**Results for crystals of space group P6_3/mmc: density and formation energy**

The table lists density and formation energy for 14 crystals of space group P6_3/mmc, calculated with SevenNet-0 in SevenNet. Unlike the other columns, the mean atomic mass follows from the formula alone.

| crystal | mean atomic mass (u) | density (g/cm³) | formation energy (eV/atom) |
|---|---|---|---|
| MgO | 20.2 | 2.9 | -2.67 |
| ScZn4AlO7 | 34.3 | 4.8 | -2.17 |
| KGaO2 | 35.2 | 4.0 | -1.43 |
| Zr3Al3C5 | 37.7 | 5.1 | -0.59 |
| MoSiN2 | 38.0 | 6.8 | -0.14 |
| Sc2GaC | 42.9 | 4.1 | -0.59 |
| Ni2Si | 48.5 | 7.4 | -0.51 |
| ScInS3 | 51.2 | 3.6 | -1.11 |
| AlCu3 | 54.4 | 7.3 | -0.20 |
| Zn3Al | 55.8 | 5.9 | 0.02 |
| YGa3 | 74.5 | 6.3 | -0.55 |
| HfMn2 | 96.1 | 11.3 | -0.27 |
| ZrW3C2 | 111.1 | 13.2 | 0.02 |
| BaTiTe3 | 113.6 | 5.9 | -1.16 |

With 13.2 g/cm³, ZrW3C2 tops the table in density. At the bottom is MgO, with 2.9 g/cm³. Broadly, a crystal with a higher formation energy also has a higher density. One case against the tendency is Zn3Al versus Ni2Si: formation energy 0.02 eV/atom against -0.51 eV/atom, but density 5.9 g/cm³ against 7.4 g/cm³, so the density of Zn3Al is lower. ScInS3 is another exception: its formation energy is higher than that of ScZn4AlO7 (-1.11 eV/atom against -2.17 eV/atom), yet its density is lower (3.6 g/cm³ against 4.8 g/cm³). Mean density: 3.9 g/cm³ for the 3 crystals that contain oxygen, 7.0 g/cm³ for the others.